The table below lists the density and volume per atom of 13 crystals of space group P4_2/nmc, calculated with PBE in VASP. It should be kept in mind that the mean atomic mass follows from the formula and is therefore not an outcome of the calculations.

```
crystal  density (g/cm³)  volume per atom (Å³)  mean atomic mass (u)
Ge2N                 5.5                 16.09                 53.09
Bi2Te                8.1                 37.41                181.85
TlH2                 7.7                 14.91                 68.80
Rb2H                 1.8                 51.80                 57.31
Sn2S                 5.2                 28.42                 89.83
Mg2As                2.9                 23.27                 41.18
TiTe2                6.1                 27.57                101.02
SiSb2                5.4                 28.02                 90.54
Mg2Se                2.8                 24.99                 42.53
GaTl2                8.9                 29.83                159.49
NaIr2               10.5                 21.44                135.81
Y2Zn                 4.7                 28.92                 81.06
Tb2N                 7.1                 25.79                110.62
```

The density ranges from 1.8 g/cm³ for Rb2H to 10.5 g/cm³ for NaIr2. The density and the mean atomic mass tend to increase together: crystals with a higher density mostly show a higher mean atomic mass.

Compared with Y2Zn, Ge2N has the higher density (5.5 g/cm³ against 4.7 g/cm³) and nevertheless the lower mean atomic mass (53.09 u against 81.06 u), contrary to the tendency. The lower density of Y2Zn compared with Ge2N follows entirely from the space its atoms occupy. The volume per atom of Y2Zn is 28.92 Å³, whereas that of Ge2N is 16.09 Å³, and this difference outweighs the heavier atoms of Y2Zn, since density equals mean atomic mass divided by volume per atom.